**Calculated maximum atomic spin moment and maximum gap near the Fermi level for point defects in crystals that contain oxygen**

Calculations with r2SCAN in the unnamed code were carried out for 11 point defects in crystals that contain oxygen. The table lists the resulting maximum atomic spin moment and maximum gap near the Fermi level. The crystal structures had been relaxed with PBEsol beforehand.

<table>
<tr><th>crystal</th><th>crystal structure</th><th>defect</th><th>max. spin moment of an atom (μB)</th><th>max. gap near the Fermi level (eV)</th></tr>
<tr><td>SiO2</td><td>C222_1</td><td>Al-doped, cell of 36 atoms</td><td>0.143</td><td>5.941</td></tr>
<tr><td>HfSiO4</td><td>P2_1</td><td>Al-doped, cell of 24 atoms</td><td>0.163</td><td>5.020</td></tr>
<tr><td>ZrHf3O8</td><td>P-4m2</td><td>Ta-doped, cell of 48 atoms</td><td>0.376</td><td>4.133</td></tr>
<tr><td>SiGe3O8</td><td>C2</td><td>B-doped, cell of 48 atoms</td><td>0.236</td><td>3.823</td></tr>
<tr><td>BaHfSO2</td><td>P4mm</td><td>Hf vacancy, cell of 29 atoms</td><td>0.860</td><td>3.557</td></tr>
<tr><td>AlPO4</td><td>I-4</td><td>P vacancy, −1.5% biaxial strain in the (001) plane, cell of 47 atoms</td><td>1.065</td><td>3.073</td></tr>
<tr><td>Ba2TiSnO6</td><td>Amm2</td><td>Ba vacancy, cell of 29 atoms</td><td>0.169</td><td>2.739</td></tr>
<tr><td>AlGa3O6</td><td>Cm</td><td>4.17% N</td><td>0.518</td><td>2.124</td></tr>
<tr><td>Cd2H2BrClO2</td><td>P3m1</td><td>11.1% S</td><td>0.450</td><td>1.777</td></tr>
<tr><td>Li4Co3OF8</td><td>Cm</td><td>Co vacancy (site 1 of 3), cell of 47 atoms</td><td>2.615</td><td>0.544</td></tr>
<tr><td>ScInCdO4</td><td>R3m</td><td>far pair of N dopants, cell of 28 atoms</td><td>0.599</td><td>0.253</td></tr>
</table>

Of all entries, Al-doped SiO2 had the largest maximum gap near the Fermi level (5.941 eV) and ScInCdO4 (far pair of N dopants) the smallest (0.253 eV). Crystals with a larger maximum atomic spin moment generally had a smaller maximum gap near the Fermi level.

The trend did not hold for the Hf vacancy in BaHfSO2 compared with Cd2H2BrClO2 with 11.1% S. Although the Hf vacancy in BaHfSO2 had the larger maximum atomic spin moment (0.860 μB versus 0.450 μB), its maximum gap near the Fermi level (3.557 eV) was larger than that of Cd2H2BrClO2 with 11.1% S (1.777 eV). Another departure from the tendency was recorded for Ta-doped ZrHf3O8 against the Ba vacancy in Ba2TiSnO6. Although Ta-doped ZrHf3O8 had the larger maximum atomic spin moment of the two (0.376 μB versus 0.169 μB), its maximum gap near the Fermi level was larger than that of the Ba vacancy in Ba2TiSnO6 (4.133 eV versus 2.739 eV). Of the entries, 3 contain silicon. Their mean maximum gap near the Fermi level was 4.928 eV, against 2.275 eV for the others.